Crystals of space group Cm: densities

The densities given here for 9 crystals of space group Cm are computed values. They come from PBEsol calculations carried out with the unnamed plane-wave code. The column for mean atomic mass needs no calculation. The formula of each crystal determines it.

```
crystal,mean atomic mass (u),density (g/cm³)
Cd2PbTe2Se,127.7,6.20
Ag2Bi2Te3S3,111.3,6.60
Ge2BiSbTe2Se3,107.6,6.46
Ga8In2Sb5As5,88.5,5.51
Sn4TeSe2S5,76.7,5.06
Al2InB3Sb3As3,65.9,5.15
TiTaNb2O8,45.2,5.83
AlGaInN3,42.3,5.72
Si9GeSnC,38.0,3.26
```

- Sorting by mean atomic mass roughly sorts the crystals by density as well. Where the mean atomic mass is higher, the density is usually higher.
- An example against the trend is Sn4TeSe2S5. Its mean atomic mass of 76.7 u exceeds the 42.3 u of AlGaInN3. Its density of 5.06 g/cm³ is nonetheless lower than that of AlGaInN3, which is 5.72 g/cm³.
- The heavier atoms of Sn4TeSe2S5 do not make it the denser crystal. Each atom takes up more room, with 25.20 Å³ against 12.26 Å³ for AlGaInN3. This difference in volume fully accounts for the lower density of Sn4TeSe2S5.
- 4 crystals in the table contain tellurium. Their mean density is 6.08 g/cm³. The remaining crystals average 5.09 g/cm³.